# Calculated formation energy and volume per atom for crystals of space group P-3m1

The values in the following table, the formation energy and volume per atom of 19 crystals of space group P-3m1, were obtained from WC calculations in SIESTA. The mean atomic mass in the table is not a result of the calculations but follows directly from the formula.

| crystal | formation energy (eV/atom) | volume per atom (Å³) | mean atomic mass (u) |
|---|---|---|---|
| In2Au9Sn | −0.08 | 18.180 | 176.8 |
| NiRu5 | 0.05 | 13.079 | 94.0 |
| SrAu2SnO4 | −1.10 | 17.292 | 83.0 |
| In2Cu9Sn | 0.05 | 13.771 | 76.7 |
| TaNbN2 | −1.38 | 10.717 | 75.5 |
| ZrHf3Nb2N6 | −1.93 | 11.261 | 74.7 |
| Hf2TiN3 | −2.16 | 10.801 | 74.5 |
| CoNi2 | −0.01 | 10.412 | 58.8 |
| Zr2RuN3 | −1.42 | 11.027 | 54.3 |
| Zr2MoN3 | −1.59 | 11.259 | 53.4 |
| Zr2NbN3 | −1.91 | 11.491 | 52.9 |
| Zr6CN5 | −2.01 | 12.080 | 52.4 |
| Sr2CaS3 | −2.41 | 25.300 | 51.9 |
| KBa2Nb3O9 | −2.98 | 13.369 | 49.1 |
| Al2FeCo3 | −0.44 | 11.280 | 47.8 |
| Sr3ZrNb2O9 | −3.20 | 13.402 | 45.6 |
| Zr2TiN3 | −2.16 | 11.086 | 45.4 |
| ScGaCu2O4 | −1.96 | 11.842 | 38.2 |
| Li2AgHF2 | −1.50 | 10.166 | 26.8 |

- Among these crystals, Li2AgHF2 has the smallest volume per atom, 10.166 Å³, and Sr2CaS3 the largest, 25.300 Å³.
- For these crystals, there is no evident connection between the volume per atom and the mean atomic mass.
- The mean volume per atom is 18.665 Å³ for the 3 crystals that contain strontium and 11.989 Å³ for those that do not.